The table holds calculated volume per atom and formation energy. It covers 9 crystals that contain cobalt. The method is rSCAN, and the program is GPAW. The column of mean atomic mass comes from the chemical formula alone.

| crystal | structure | volume per atom (Å³) | mean atomic mass (u) | formation energy (eV/atom) |
|---|---|---|---|---|
| CoSi | P2_13 | 10.62 | 43.51 | −0.469 |
| AlCo2Si2 | P-3m1 | 12.10 | 40.20 | −0.447 |
| CoSi | CsCl type | 10.65 | 43.51 | −0.298 |
| AlGa2Co2 | P-3m1 | 13.36 | 56.86 | −0.243 |
| AlCo2Ge2 | P-3m1 | 13.24 | 58.02 | −0.192 |
| ZnAlCo | half-Heusler | 14.53 | 50.43 | 0.078 |
| CoSi | P6_3/mmc | 14.61 | 43.51 | 0.260 |
| CoSi | rock salt | 12.45 | 43.51 | 0.306 |
| CoSi | zinc blende | 16.19 | 43.51 | 0.549 |

The formation energies mostly follow the volumes per atom. A crystal with a larger volume per atom usually has a higher formation energy. Compare AlGa2Co2 with CoSi (rock salt). The volume per atom of AlGa2Co2, 13.36 Å³, is larger than the 12.45 Å³ of CoSi (rock salt). The formation energy of AlGa2Co2, −0.243 eV/atom, is lower than the 0.306 eV/atom of CoSi (rock salt). This goes against the tendency. The volume per atom ranges from 10.62 Å³ for CoSi (P2_13) to 16.19 Å³ for CoSi (zinc blende).